This table gives the density, volume per atom and formation energy of 8 crystals that contain palladium. The values come from PBEsol calculations run in VASP 6.6.1.

| crystal | density (g/cm³) | volume per atom (Å³) | formation energy (eV/atom) |
|---|---|---|---|
| PdRuSn8 (I-4c2) | 8.347 | 23.0 | −0.2138 |
| TiPd2PtSi3Ge (Pm) | 8.439 | 15.1 | −0.5395 |
| CuPd2Sn3 (R-3c) | 9.049 | 19.3 | −0.3866 |
| FeCoPd2B2 (Fmm2) | 9.443 | 10.2 | −0.0668 |
| Co2Pd2BiSbAs2 (Pmm2) | 9.830 | 17.1 | −0.1998 |
| CuPd2Bi (P-6m2) | 10.720 | 18.8 | 0.0346 |
| CoNiPd2 (Cmmm) | 10.858 | 12.6 | 0.0580 |
| Ag3Au2Pd3 (P4mm) | 13.595 | 15.8 | −0.0811 |

Among these crystals, the density is highest for Ag3Au2Pd3 (13.595 g/cm³). It is lowest for PdRuSn8 (8.347 g/cm³). A higher formation energy tends to go with a higher density. The rule does not hold for every pair. CuPd2Bi and Ag3Au2Pd3 go against this tendency. CuPd2Bi has the higher formation energy of the two (0.0346 eV/atom against −0.0811 eV/atom). Yet its density is lower (10.720 g/cm³ against 13.595 g/cm³).